For 10 crystals of space group Cm that contain tin, the volumes per atom were calculated with PBE, using CP2K 2026.2, and are given in the following table. The mean atomic mass is determined by the formula alone and requires no calculation.

\begin{tabular}{lrr}
\hline
crystal & mean atomic mass (u) & volume per atom (Å³) \\
\hline
Si9Sn & 37 & 21.742 \\
Si5Ge3SnC3 & 43 & 16.547 \\
Si3Ge2SnC2 & 47 & 16.886 \\
TiSnSe2S2 & 65 & 24.580 \\
GeSnSb4S8 & 67 & 26.829 \\
GeSnSe2 & 87 & 26.395 \\
SiGe3Sn4 & 90 & 29.802 \\
GeSnSb4Se8 & 94 & 29.682 \\
GeSnSb2Te3Se2 & 108 & 31.809 \\
GeSnSb4Te8 & 121 & 35.109 \\
\hline
\end{tabular}

A higher mean atomic mass goes, as a rule, with a larger volume per atom. Of Si5Ge3SnC3 and Si9Sn, it is Si5Ge3SnC3 that has the higher mean atomic mass (43 u, against 37 u for Si9Sn). Its volume per atom, however, is smaller: 16.547 Å³ against 21.742 Å³. The volume per atom increases throughout the series GeSnSb4S8 26.829 Å³, GeSnSb4Se8 29.682 Å³, GeSnSb4Te8 35.109 Å³, whose members differ only by one element descending its group.